**Films that contain tungsten and their surface energy and work function**

VASP was used with r2SCAN for all entries. The table holds surface energy and work function. It covers 12 films that contain tungsten.

```
crystal	crystal structure	film	surface energy (J/m²)	work function (eV)
VW3(010)	Cmmm	6.7 Å	3.50	5.0
WMo5(100)	C2/m	7.7 Å	3.27	4.2
W2MoSi6(001)	C222	6.6 Å	2.17	4.2
Ta3WMo2(110)	P4/mmm	9.0 Å	2.91	4.7
Ta4WMo5(110)	P4/mmm	9.0 Å	2.94	4.6
TaW(010)	Cmme	4.6 Å	3.00	4.7
W2MoSi4Ge2(100)	Fmm2	6.9 Å	2.15	4.3
TaWSi(010)	Ima2	9.0 Å	3.21	4.0
Ta5W4Mo(101)	P4/mmm	12.6 Å	3.55	4.0
Ta2W2Mo(010)	Cm	6.7 Å	3.20	4.8
Ta5RuW4(110)	P4/mmm	9.0 Å	3.04	4.8
Ta2WMoSi8(010)	Cmm2	12.0 Å	2.23	4.4
```

The work function and the surface energy show no clear relation in this table. Group the crystals by whether they contain silicon. The 4 that do average 4.2 eV in work function. The others average 4.6 eV.